Calculated values of mean nearest-neighbour distance and minimum direct gap for crystals of two elements

For 10 crystals of two elements, the table gives the mean nearest-neighbour distance and minimum direct gap as we calculate them with rev-vdW-DF2, using CP2K.

```
crystal             mean nearest-neighbour distance (Å)  minimum direct gap (eV)
SbI3 (P-31m)                                      3.073                      1.8
SnO2 (P6_422)                                     1.955                      1.8
Sb2S3 (R-3m)                                      2.755                      0.2
Ge3N4 (P6_3/m)                                    1.858                      1.8
SrTe (rock salt)                                  3.344                      2.4
Lu2O3 (R-3c)                                      2.172                      3.8
Sc2O3 (R-3c)                                      2.066                      4.3
CdSe (zinc blende)                                2.679                      0.4
RbH (rock salt)                                   2.988                      2.9
LiCl (I4/mmm)                                     2.482                      5.6
```

We find no clear link between mean nearest-neighbour distance and minimum direct gap here. The mean nearest-neighbour distance is largest for SrTe, at 3.344 Å, and smallest for Ge3N4, at 1.858 Å.